**Computed formation energy, lattice parameter c, effective electron mass and volume per atom of selected crystals of space group Cc that contain selenium**

The following table gives calculated formation energy, lattice parameter c, effective electron mass and volume per atom for 9 crystals of space group Cc that contain selenium. The calculations used r2SCAN and were carried out with VASP 6.6.1.

| crystal | formation energy (eV/atom) | c (Å) | electron mass (mₑ) | volume per atom (Å³) |
|---|---|---|---|---|
| LiPSe2 | −0.5996 | 5.522 | 0.4 | 21.83 |
| SiGeSnSe6 | −0.3618 | 6.211 | 0.4 | 28.63 |
| Ga2Se3 | −0.7011 | 6.690 | 0.2 | 25.15 |
| Ga2Te2Se | −0.5003 | 7.191 | 0.3 | 30.08 |
| Ga2TeSeS | −0.6603 | 7.212 | 0.4 | 27.52 |
| AlGaTeSeS | −0.8019 | 7.227 | 0.4 | 27.39 |
| InCdAgSe3 | −0.5938 | 7.496 | 0.1 | 28.39 |
| Sb2TeSeS | −0.1756 | 7.967 | 0.3 | 33.37 |
| Na3BSe2S | −1.0291 | 8.620 | 1.4 | 22.54 |

These data do not suggest a clear dependence of the formation energy on the lattice parameter c. Of the crystals listed, 4 contain sulfur. Their mean lattice parameter c is 7.756 Å, against 6.622 Å for the remainder. Of the crystals listed, Na3BSe2S has the largest lattice parameter c (8.620 Å) and LiPSe2 the smallest (5.522 Å).

Whether all of these crystals can be made is beyond what such calculations show, and some of them exist only on paper.